We consider 9 crystals that contain selenium. Their elastic constant C11 and bulk modulus, given in the table, are results of PET-MAD-S 1.6 calculations carried out in UPET 0.3.1. The mean atomic mass is given for reference. It is determined by the formula rather than by the calculations.

| crystal | structure | mean atomic mass (u) | C11 (GPa) | bulk modulus (GPa) |
|---|---|---|---|---|
| Al4GeSb2Se | I-42m | 63 | 81.4 | 55.4 |
| Ge7Te6Se | R3 | 97 | 81.9 | 30.2 |
| HgSnTeSe | P4/mmm | 131 | 94.5 | 50.6 |
| Cs2SeBrF6 | Fm-3m | 54 | 29.4 | 17.2 |
| Cd2HgSe3 | P3m1 | 110 | 71.6 | 47.6 |
| KTaSe3 | cubic perovskite | 91 | 146.9 | 72.1 |
| V2SeS | P-6m2 | 53 | 210.1 | 136.9 |
| CdSe | rock salt | 96 | 110.9 | 63.4 |
| CdSe2 | Pa-3 | 90 | 82.0 | 52.2 |

The elastic constant C11 is highest for V2SeS, which reaches 210.1 GPa, and lowest for Cs2SeBrF6, which has 29.4 GPa. In most cases, the crystals whose elastic constant C11 is higher are also those whose bulk modulus is higher. One exception is HgSnTeSe. Its elastic constant C11 of 94.5 GPa exceeds the 81.4 GPa of Al4GeSb2Se, while its bulk modulus, at 50.6 GPa, is lower than that of Al4GeSb2Se, at 55.4 GPa.